# Films with (110) faces: calculated band gap and electron affinity

We calculated band gap and electron affinity for 8 films with (110) faces. The method was rev-vdW-DF2, and the program was VASP. Structure relaxation was done separately, with PBEsol.

```
crystal      crystal structure                    film  band gap (eV)  electron affinity (eV)
KH(110)              rock salt                   4.0 Å            2.2                   1.405
YAl2N3(110)             Cmc2_1                  10.0 Å            1.8                   2.199
ZnSe(110)          zinc blende                  17.9 Å            1.5                   4.259
Si(110)                diamond         7.7 Å, H-capped            1.2                   3.711
GaP(110)                     –  10 Å, P at the surface            0.9                   4.553
GaAs(110)          zinc blende                  12.1 Å            0.9                   4.183
ZnSnP2(110)              I-42d                   8.0 Å            0.6                   4.674
Pb2TeS(110)             P4/mmm                   9.4 Å            0.2                   4.262
```

Sorting by the band gap roughly sorts the crystals by the electron affinity in reverse. ZnSe(110) and Si(110) go against the tendency. The band gap is larger for ZnSe(110), at 1.5 eV against 1.2 eV. Its electron affinity is still larger, at 4.259 eV against 3.711 eV. For the electron affinity, KH(110) marks the low end of the table and ZnSnP2(110) the high end.